In this exercise we work with 10 crystals that contain scandium, whose mean nearest-neighbour distance and density of states near the Fermi level were computed at the WC level in GPAW. Only the mean atomic mass was obtained without calculation, simply from the formula.

| crystal | mean nearest-neighbour distance (Å) | mean atomic mass (u) | DOS within 0.2 eV of the Fermi level (states/eV per atom) |
|---|---|---|---|
| Sc2Pd2Pb (P4/mbm) | 2.80 | 102.0 | 0.58 |
| ScSe (rock salt) | 2.70 | 62.0 | 0.60 |
| Sc3InN (Pm-3m) | 2.39 | 52.7 | 0.46 |
| LiSc2Co (Heusler) | 2.75 | 38.9 | 0.66 |
| ScP2 (P6/mmm) | 2.53 | 35.6 | 0.48 |
| MgSc (CsCl type) | 3.08 | 34.6 | 1.23 |
| ScN (rock salt) | 2.23 | 29.5 | 0.03 |
| ScC2 (P6/mmm) | 1.88 | 23.0 | 0.34 |
| ScB2 (P6/mmm) | 2.04 | 22.2 | 0.31 |
| ScH2 (fluorite) | 2.04 | 15.7 | 0.23 |

Reading down the column, MgSc has the highest density of states near the Fermi level, 1.23 states/eV per atom, and ScN the lowest, 0.03 states/eV per atom. Density of states near the Fermi level and mean nearest-neighbour distance tend to move together here, a higher density of states near the Fermi level mostly coming with a larger mean nearest-neighbour distance. Compare ScC2 with ScN. With 0.34 states/eV per atom against 0.03 states/eV per atom, ScC2 has the higher density of states near the Fermi level, and still its mean nearest-neighbour distance is smaller: 1.88 Å against 2.23 Å.